For 9 crystals of space group I4_1/a that contain oxygen I calculated the formation energy, lattice parameter a and band gap with LDA, using GPAW, and the following table sets out the results.

| crystal | formation energy (eV/atom) | a (Å) | band gap (eV) |
|---|---|---|---|
| InAsO4 | −1.6640 | 4.8106 | 1.65 |
| HfTiO4 | −3.6375 | 4.8915 | 3.23 |
| SbAsO4 | −1.4685 | 4.9975 | 2.06 |
| BiAsO4 | −1.5777 | 5.0638 | 2.83 |
| CaMoO4 | −2.9136 | 5.1258 | 3.47 |
| MoPbO4 | −2.1236 | 5.3492 | 2.40 |
| WPbO4 | −2.2200 | 5.3839 | 2.99 |
| BaMoO4 | −2.8767 | 5.5078 | 4.17 |
| BaWO4 | −2.9765 | 5.5455 | 4.77 |

On the whole, crystals with a larger band gap also have a larger lattice parameter a, though the rule is not strict. I would point to HfTiO4 and MoPbO4 as a case that goes against this. Although HfTiO4 has the larger band gap (3.23 eV, compared with 2.40 eV), its lattice parameter a (4.8915 Å) is smaller than that of MoPbO4 (5.3492 Å). I find the largest lattice parameter a for BaWO4, at 5.5455 Å, and the smallest for InAsO4, at 4.8106 Å.

Calculations with LDA usually underestimate band gaps compared with measurement.